The table lists 11 hydrogen interstitials together with their defect formation energy and maximum shift of a host atom. All values were calculated with LDA in the unnamed plane-wave code.

```
crystal    crystal structure                            defect  defect formation energy (eV)  max. shift of a host atom (Å)
TaC                  WC type  H interstitial, cell of 37 atoms                        −0.458                          0.045
Fe2Co3Ni3              P-4m2  H interstitial, cell of 33 atoms                        −0.199                          0.060
TiO2                P4_2/mnm  H interstitial, cell of 25 atoms                        −0.026                          0.275
Ti2NbVO8                  Cm  H interstitial, cell of 37 atoms                         0.247                          0.498
Zr2NbMoN4               Pmm2  H interstitial, cell of 33 atoms                         0.511                          0.056
Si7Ge8Sn               F-43m  H interstitial, cell of 33 atoms                         1.064                          0.492
Te                    P3_121  H interstitial, cell of 28 atoms                         1.119                          0.372
Si11Sn                    R3  H interstitial, cell of 25 atoms                         1.147                          0.402
BP                  wurtzite  H interstitial, cell of 73 atoms                         2.308                          0.153
YAl3O6                    R3  H interstitial, cell of 41 atoms                         3.223                          0.124
SiO2                P4_2/mnm  H interstitial, cell of 25 atoms                         5.747                          0.171
```

Now we compare the maximum shift of a host atom with the defect formation energy. In this table, no clear relation between them can be seen. Two conventions apply. The defects are neutral. Their energies are for atoms exchanged with the pure elements.